## Computed surface energy and mean nearest-neighbour distance for a set of films with (110) faces

Using LDA calculations run in VASP 6.6.1, the surface energy and mean nearest-neighbour distance were determined for 13 films with (110) faces. The results are shown below.

| crystal | crystal structure | film | surface energy (J/m²) | mean nearest-neighbour distance (Å) |
|---|---|---|---|---|
| VN(110) | zinc blende | 13.8 Å | 1.9 | 1.8526 |
| TiN(110) | rock salt | 7.4 Å | 3.3 | 1.9999 |
| HfTi2N2O(110) | I4mm | 4.3 Å | 1.5 | 2.0756 |
| ZrN(110) | rock salt | 9.6 Å | 3.0 | 2.1903 |
| Fe(110) | bcc | 13.6 Å | 3.1 | 2.3656 |
| Cu(110) | fcc | 8.7 Å | 2.1 | 2.4317 |
| ZrSnS4(110) | Imma | 10.2 Å | 0.5 | 2.4381 |
| CoOsSb4(110) | P2/m | 5.6 Å | 0.7 | 2.4802 |
| Al2CuRu(110) | P4/mmm | 8.5 Å | 1.9 | 2.5158 |
| GaSb(110) | zinc blende | 12.8 Å | 0.7 | 2.6143 |
| MgAg(110) | CsCl type | 4.6 Å | 1.0 | 2.7732 |
| Sb4Te5Se(110) | C2/m | 10.7 Å | 0.5 | 2.8825 |
| Na3Pb2(110) | C2/m | 15.2 Å | 0.4 | 3.1967 |

On the whole, the mean nearest-neighbour distance runs against the surface energy, with crystals of higher surface energy mostly showing a smaller mean nearest-neighbour distance. Comparing Fe(110) with VN(110) shows a departure from the tendency: Fe(110) has the higher surface energy (3.1 J/m² versus 1.9 J/m²) but the larger mean nearest-neighbour distance (2.3656 Å versus 1.8526 Å).